## Computed minimum direct gap, mean nearest-neighbour distance, minimum optical phonon frequency and density for crystals of two elements

For 13 crystals of two elements, the minimum direct gap, mean nearest-neighbour distance, minimum optical phonon frequency and density were calculated with r2SCAN+rVV10 using VASP and are given below.

| crystal | minimum direct gap (eV) | mean nearest-neighbour distance (Å) | min. optical phonon at Γ (cm⁻¹) | density (g/cm³) |
|---|---|---|---|---|
| CO2 (Cmce) | 7.8 | 1.1673 | 70.1 | 1.862 |
| BAs (P3m1) | 0.9 | 1.9439 | 28.8 | 3.838 |
| B2Se3 (R-3c) | 1.2 | 1.9579 | 31.7 | 4.037 |
| SnO (Pmn2_1) | 2.3 | 2.1240 | 102.2 | 5.924 |
| CaF2 (fluorite) | 8.2 | 2.3513 | 280.2 | 3.239 |
| MoS2 (R3m) | 1.8 | 2.4035 | 287.4 | 4.920 |
| SrO (P4/nmm) | 4.2 | 2.4524 | 129.1 | 5.294 |
| InS (P-6m2) | 1.2 | 2.5224 | 23.1 | 4.635 |
| ZrS2 (CdI2 type) | 1.8 | 2.5659 | 163.7 | 3.768 |
| In2S3 (R-3m) | 1.4 | 2.5753 | -83.3 | 4.824 |
| HfSe2 (CdI2 type) | 1.8 | 2.6658 | 105.1 | 7.391 |
| Sb2S3 (R-3m) | 0.5 | 2.7062 | 52.1 | 4.642 |
| CdS (NiAs type) | 1.3 | 2.7330 | 63.0 | 5.880 |

MoS2 has the highest minimum optical phonon frequency in the table at 287.4 cm⁻¹, while In2S3 has the lowest at -83.3 cm⁻¹. Crystals with a larger minimum direct gap tend to have a higher minimum optical phonon frequency as well. CO2 departs from this trend: its minimum direct gap of 7.8 eV exceeds the 1.8 eV of MoS2, yet its minimum optical phonon frequency of 70.1 cm⁻¹ is lower than the 287.4 cm⁻¹ of MoS2. Where the tabulated phonon frequency is negative, it stands for an imaginary frequency. This signals that the structure cannot remain stable in this form.